## Summary of densities of states near the Fermi level across crystals of space group P-3m1

Calculated densities of states near the Fermi level for 7 crystals of space group P-3m1 are tabulated here. Method: PBEsol, program: FLEUR. These calculations use structures previously relaxed with rev-vdW-DF2. Unlike the other columns, the mean atomic mass needs no calculation: the formula fixes it.

```
crystal     DOS within 0.2 eV of the Fermi level (states/eV per atom)  mean atomic mass (u)
Pt2Bi2Te5                                                       0.518                 160.7
CrTe2                                                           0.504                 102.4
CrPtSe4                                                         0.374                  93.8
VPtSe4                                                          0.443                  93.7
MoSn2Se4S2                                                      0.228                  79.3
Al2PN                                                           0.299                  24.7
B2PN                                                            0.285                  16.7
```

The density of states near the Fermi level ranges from 0.228 states/eV per atom for MoSn2Se4S2 to 0.518 states/eV per atom for Pt2Bi2Te5. Where the mean atomic mass is higher, the density of states near the Fermi level is higher in most cases. CrPtSe4 and VPtSe4 run against this: CrPtSe4 has the higher mean atomic mass (93.8 u against 93.7 u), yet its density of states near the Fermi level is lower, 0.374 states/eV per atom against 0.443 states/eV per atom. Of the entries, 3 contain platinum. Their density of states near the Fermi level averages 0.445 states/eV per atom, that of the others 0.329 states/eV per atom.